**Crystals that contain selenium, calculated Fermi velocity and mean nearest-neighbour distance**

Below are Fermi velocity and mean nearest-neighbour distance for 14 crystals that contain selenium. These are calculated values, obtained with PBEsol in VASP.

| crystal | structure | mean Fermi velocity (×10⁵ m/s) | mean nearest-neighbour distance (Å) |
|---|---|---|---|
| CrSe | wurtzite | 3.17 | 2.4748 |
| HgSe | P6_3/mmc | 2.60 | 2.6324 |
| MgHgSe2 | R-3m | 3.54 | 2.7732 |
| InAuSe2 | R-3m | 6.41 | 2.7614 |
| CdCoSe2 | R3m | 2.73 | 2.3913 |
| Hg2TeSe | P4/mmm | 7.03 | 2.9198 |
| LuSe | rock salt | 8.77 | 2.7746 |
| AgTe2Se | I4/mmm | 7.85 | 2.8706 |
| MnGeTeSe | R3m | 3.71 | 2.7521 |
| InCdTeSe | P4/mmm | 11.53 | 2.9257 |
| In2TeSe | R-3m | 8.26 | 2.9622 |
| GaInTeSe | P3m1 | 6.39 | 2.7485 |
| Ta2SeC | Imm2 | 3.60 | 2.3561 |
| Mn2SeS | R-3m | 4.43 | 2.5378 |

The Fermi velocity ranges from 2.60 ×10⁵ m/s for HgSe to 11.53 ×10⁵ m/s for InCdTeSe. Where the Fermi velocity is higher, the mean nearest-neighbour distance is mostly larger too. The tendency does not hold for Ta2SeC and HgSe. Here Ta2SeC has the higher Fermi velocity, 3.60 ×10⁵ m/s against 2.60 ×10⁵ m/s, but a smaller mean nearest-neighbour distance, 2.3561 Å against 2.6324 Å. Mean Fermi velocity: 8.15 ×10⁵ m/s for the 4 crystals that contain indium, 4.74 ×10⁵ m/s for the rest.